### Crystals of space group C2/m that contain germanium: density and volume per atom

The table lists the density and volume per atom of 8 crystals of space group C2/m that contain germanium, as calculated with PBEsol in VASP. Unlike the other values, the mean atomic mass follows from the chemical formula.

```
crystal,mean atomic mass (u),density (g/cm³),volume per atom (Å³)
Ge3PbTe2Se2,105,6.9,25.396
Ge5Sn2Se7,82,6.0,22.984
PtGe3Te2Se2,103,7.8,21.948
Zr8Si7Ge,62,5.8,17.834
TiSiGe,50,5.6,14.806
GeSn3O8,46,6.7,11.475
HfTiGe2O8,42,6.6,10.413
Zn3Si2GeN6,34,6.4,8.881
```

- The largest volume per atom in the table is found for Ge3PbTe2Se2 (25.396 Å³), the smallest for Zn3Si2GeN6 (8.881 Å³).
- Crystals with a higher mean atomic mass tend to have a larger volume per atom as well.
- Against this trend, the volume per atom of PtGe3Te2Se2 (21.948 Å³) is smaller than that of Ge5Sn2Se7 (22.984 Å³), even though the mean atomic mass of PtGe3Te2Se2 (103 u) is higher than that of Ge5Sn2Se7 (82 u).